We ran PBEsol calculations in GPAW for 10 crystals of space group I4_1/amd. The table shows the resulting formation energy, mean nearest-neighbour distance and bulk modulus.

| crystal | formation energy (eV/atom) | mean nearest-neighbour distance (Å) | bulk modulus (GPa) |
|---|---|---|---|
| BSbO4 | -1.7424 | 1.5775 | 224 |
| InPO4 | -2.0083 | 1.6684 | 150 |
| SiO2 | -2.6586 | 1.7708 | 235 |
| TiO2 | -3.1088 | 1.9324 | 192 |
| SnO2 | -1.6919 | 2.0592 | 155 |
| ZrO2 | -3.5041 | 2.0606 | 183 |
| HfO2 | -3.5160 | 2.0606 | 194 |
| Si2Ge | 0.0217 | 2.3753 | 89 |
| Si2Sn | 0.1358 | 2.4596 | 71 |
| SrSi2 | -0.4242 | 2.6045 | 60 |

On the whole, the mean nearest-neighbour distance is smaller in crystals whose bulk modulus is higher. The tendency does not hold for HfO2 compared with InPO4. HfO2 has the higher bulk modulus, 194 GPa against 150 GPa. Its mean nearest-neighbour distance of 2.0606 Å is still larger than the 1.6684 Å of InPO4.